## Project table of films that contain oxygen with density of states near the Fermi level and work function

We ran LDA calculations in GPAW on 7 films that contain oxygen and collected their density of states near the Fermi level and work function in the table below. Before these calculations, all structures had been relaxed with PBE.

```json
[
  {"crystal": "CoPdO2(11-20)", "crystal structure": "R-3m", "film": "8.6 Å", "DOS within 0.2 eV of the Fermi level (states/eV per atom)": 0.6, "work function (eV)": 5.08},
  {"crystal": "TiIrO4(010)", "crystal structure": "Cmmm", "film": "13.0 Å", "DOS within 0.2 eV of the Fermi level (states/eV per atom)": 0.5, "work function (eV)": 6.41},
  {"crystal": "Ti2V3O10(001)", "crystal structure": "–", "film": "7 Å, Ti at the surface", "DOS within 0.2 eV of the Fermi level (states/eV per atom)": 0.5, "work function (eV)": 4.25},
  {"crystal": "VO2(001)", "crystal structure": "–", "film": "7 Å, V at the surface", "DOS within 0.2 eV of the Fermi level (states/eV per atom)": 0.5, "work function (eV)": 5.20},
  {"crystal": "Nb2V3O10(001)", "crystal structure": "–", "film": "7 Å, Nb at the surface", "DOS within 0.2 eV of the Fermi level (states/eV per atom)": 0.5, "work function (eV)": 4.53},
  {"crystal": "V3Mn2O10(001)", "crystal structure": "–", "film": "7 Å, Mn at the surface", "DOS within 0.2 eV of the Fermi level (states/eV per atom)": 0.3, "work function (eV)": 5.07},
  {"crystal": "Sn3Se2O4(100)", "crystal structure": "–", "film": "7 Å, Se at the surface", "DOS within 0.2 eV of the Fermi level (states/eV per atom)": 0.2, "work function (eV)": 5.09}
]
```

As far as this table goes, the density of states near the Fermi level and the work function are not related in any obvious way. The work function ranges from 4.25 eV for Ti2V3O10(001) up to 6.41 eV for TiIrO4(010).